### Computed change in volume per atom and distance to the site's neighbours of point defects in crystals that contain lead

Each row of the table is one of 6 point defects in crystals that contain lead, and the columns give the change in volume per atom and distance to the site's neighbours. All values come from calculations with r2SCAN+rVV10+SOC, run in the unnamed plane-wave code.

```
crystal     crystal structure                      defect  change in volume (%)  mean distance to neighbours (Å)
PbO2                     Pa-3                      25% Ge                 -9.03                             1.92
PbO                    P6_3mc  Sb-doped, cell of 32 atoms                 -1.23                             2.07
PbS                 rock salt  Sc-doped, cell of 54 atoms                 -1.04                             2.66
GePb3TeSe3                 Cm                    16.7% Cl                  0.49                             3.16
Sn3Pb3Se5S               P3m1  Sb-doped, cell of 48 atoms                  0.73                             2.88
Pb2SeS                 P4/mmm                       25% I                  6.65                             3.22
```

Pb2SeS with 25% I has the largest distance to the site's neighbours in this set, 3.22 Å, while PbO2 with 25% Ge has the smallest, 1.92 Å. The change in volume per atom and the distance to the site's neighbours tend to go together in this table: a larger change in volume per atom usually comes with a larger distance to the site's neighbours. Not every pair follows the trend. Sb-doped Sn3Pb3Se5S, whose change in volume per atom is larger than that of GePb3TeSe3 with 16.7% Cl (0.73 % versus 0.49 %), has a distance to the site's neighbours of 2.88 Å, which is smaller than the 3.16 Å found for GePb3TeSe3 with 16.7% Cl. If the table is split into the 3 crystals that contain selenium and the rest, the mean distance to the site's neighbours is 3.09 Å for the first group and 2.22 Å for the second.